**Surface energy and mean nearest-neighbour distance of films with (11-20) faces that contain sulfur**

The table lists the surface energy and mean nearest-neighbour distance of 9 films with (11-20) faces that contain sulfur, calculated with PET-MAD-S 1.6 in UPET.

| crystal | crystal structure | film | surface energy (J/m²) | mean nearest-neighbour distance (Å) |
|---|---|---|---|---|
| Zn2SeS(11-20) | P3m1 | 3.9 Å | 0.370 | 2.30 |
| Hg2TeS(11-20) | R3m | 6.6 Å | 0.185 | 2.59 |
| Zn5Se2S3(11-20) | R3m | 7.9 Å | 0.452 | 2.30 |
| Cd2SeS(11-20) | R-3m | 7.9 Å | 0.610 | 2.58 |
| In2CS(11-20) | R3m | 5.7 Å | 0.963 | 2.24 |
| LiAlS2(11-20) | P3m1 | 11.3 Å | 0.318 | 2.22 |
| Zr2S(11-20) | CdI2 type | 7.0 Å | 1.795 | 2.53 |
| La2Se2S(11-20) | P-6m2 | 9.3 Å | 0.591 | 2.82 |
| Cd5Te2SeS2(11-20) | R3m | 4.3 Å | 0.258 | 2.55 |

In this table, the surface energy and the mean nearest-neighbour distance show no clear relation. The highest surface energy is found for Zr2S(11-20) and the lowest for Hg2TeS(11-20), with 1.795 J/m² and 0.185 J/m².